# Computed lattice parameter a, band gap and lattice parameter b of crystals of space group Pnnm

Using LAK in VASP, we calculated the lattice parameter a, band gap and lattice parameter b of 9 crystals of space group Pnnm, which the table below summarizes.

| crystal | a (Å) | band gap (eV) | b (Å) |
|---|---|---|---|
| WSb2 | 6.5392 | 0.000 | 7.119 |
| RuSb2 | 6.0615 | 0.281 | 6.828 |
| RuAs2 | 5.4921 | 0.655 | 6.292 |
| RuP2 | 5.1419 | 0.745 | 5.963 |
| FeAs2 | 5.3158 | 0.748 | 6.081 |
| OsAs2 | 5.4565 | 0.926 | 6.263 |
| CdCl2 | 6.0252 | 3.527 | 6.408 |
| ZnCl2 | 5.7770 | 4.133 | 6.215 |
| CaCl2 | 6.1687 | 6.145 | 6.480 |

Crystals with a larger lattice parameter a tend to have a larger lattice parameter b as well. The trend does not hold for ZnCl2 and RuAs2. Although the lattice parameter a of ZnCl2 is larger (5.7770 Å compared with 5.4921 Å), its lattice parameter b is smaller, at 6.215 Å against 6.292 Å. Separating the 3 crystals that contain arsenic from the rest gives a mean lattice parameter a of 5.4215 Å for this group and 5.9523 Å for the remainder.